## Manganese-doped crystals and their computed change in volume per atom and density of states near the Fermi level

Here we have 11 manganese-doped crystals. Their change in volume per atom and density of states near the Fermi level were computed with PBEsol, using the unnamed code.

```
crystal    crystal structure                      defect  change in volume (%)  DOS within 0.4 eV of the Fermi level (states/eV per atom)
ZrHfV4                 F-43m  Mn-doped, cell of 24 atoms                -1.936                                                        1.6
MoB2                    R-3m  Mn-doped, cell of 24 atoms                -1.857                                                        0.3
Nb2C               CdI2 type  Mn-doped, cell of 27 atoms                -1.589                                                        0.5
TiAl3                 I4/mmm  Mn-doped, cell of 36 atoms                -1.213                                                        0.5
MoN                   P6_3mc  Mn-doped, cell of 32 atoms                -1.114                                                        0.4
WMoSi2Ge2               Amm2  Mn-doped, cell of 36 atoms                -0.873                                                        0.2
Nb                       bcc  Mn-doped, cell of 54 atoms                -0.749                                                        1.3
TiB2                  P6/mmm  Mn-doped, cell of 54 atoms                -0.538                                                        0.2
AlNi               CsCl type  Mn-doped, cell of 32 atoms                 0.201                                                        0.5
FeCo3B4                   Pm  Mn-doped, cell of 32 atoms                 0.552                                                        0.6
CoAg                    R-3m  Mn-doped, cell of 32 atoms                 0.667                                                        1.1
```

Of all entries, Mn-doped CoAg has the largest change in volume per atom, at 0.667 %, and Mn-doped ZrHfV4 the smallest, at -1.936 %. There is no obvious pattern linking the change in volume per atom to the density of states near the Fermi level in these results.